# Surface energy and mean nearest-neighbour distance for a set of films that contain rhodium

The table lists the surface energy and mean nearest-neighbour distance of 13 films that contain rhodium. All values were calculated with PET-OMat-S in UPET 0.3.1.

```
crystal	crystal structure	film	surface energy (J/m²)	mean nearest-neighbour distance (Å)
Al5CoNi2Rh2(100)	C2/m	11.7 Å	1.76	2.4484
Al2NiRh(110)	P4/mmm	4.2 Å	1.66	2.5015
CoRh(001)	P2/m	18.9 Å	1.87	2.5356
YRh2Ge2(100)	I4/mmm	6.1 Å	1.52	2.5574
FeRh(110)	CsCl type	8.5 Å	1.92	2.5581
Rh2Ru5(100)	C2/m	8.8 Å	2.60	2.5775
RhTe2(100)	Pnnm	8.1 Å	0.76	2.5778
LaInRh2Sb(100)	I4mm	4.4 Å	0.75	2.6209
RhRu5(100)	C2/m	19.6 Å	2.51	2.6285
VRh2Sn(100)	I4/mmm	8.0 Å	1.73	2.6387
Rh5Ru(100)	C2/m	11.3 Å	2.40	2.6446
RhSn(001)	P2_13	10.3 Å	0.94	2.6763
RhPb(10-10)	P6/mmm	16.4 Å	0.94	2.7881
```

The mean nearest-neighbour distance is largest for RhPb(10-10) (2.7881 Å) and smallest for Al5CoNi2Rh2(100) (2.4484 Å). There is no clear link between the mean nearest-neighbour distance and the surface energy here. RhRu5(100) and VRh2Sn(100) are close in mean nearest-neighbour distance (2.6285 Å and 2.6387 Å). They are far apart in surface energy (2.51 J/m² and 1.73 J/m²).